Calculations with r2SCAN+D3(BJ)-ATM in the unnamed plane-wave code supply the band gap and surface energy of the 8 films that contain boron gathered in the following table.

```json
[
  {"crystal": "CuBSe2(110)", "crystal structure": "I-42d", "film": "7.4 Å", "band gap (eV)": 1.3, "surface energy (J/m²)": 0.431},
  {"crystal": "Al3InBAs5(11-20)", "crystal structure": "R3m", "film": "3.9 Å", "band gap (eV)": 1.8, "surface energy (J/m²)": 0.569},
  {"crystal": "Ga2BSbAs2(11-20)", "crystal structure": "P3m1", "film": "3.9 Å", "band gap (eV)": 1.5, "surface energy (J/m²)": 0.703},
  {"crystal": "BSbO4(110)", "crystal structure": "I4_1/amd", "film": "4.4 Å", "band gap (eV)": 2.1, "surface energy (J/m²)": 1.486},
  {"crystal": "AlB2(10-11)", "crystal structure": "P6/mmm", "film": "10.2 Å", "band gap (eV)": 0.0, "surface energy (J/m²)": 1.781},
  {"crystal": "BP(11-20)", "crystal structure": "R-3m", "film": "4.8 Å", "band gap (eV)": 0.0, "surface energy (J/m²)": 2.350},
  {"crystal": "VB2(10-11)", "crystal structure": "P6/mmm", "film": "7.8 Å", "band gap (eV)": 0.0, "surface energy (J/m²)": 2.486},
  {"crystal": "Ru2B3(10-10)", "crystal structure": "P6_3/mmc", "film": "7.5 Å", "band gap (eV)": 0.0, "surface energy (J/m²)": 2.917}
]
```

In general, a larger band gap goes with a lower surface energy, though not in every case. An exception appears with BSbO4(110) and CuBSe2(110). Although BSbO4(110) has the larger band gap (2.1 eV against 1.3 eV), its surface energy of 1.486 J/m² is higher than the 0.431 J/m² of CuBSe2(110).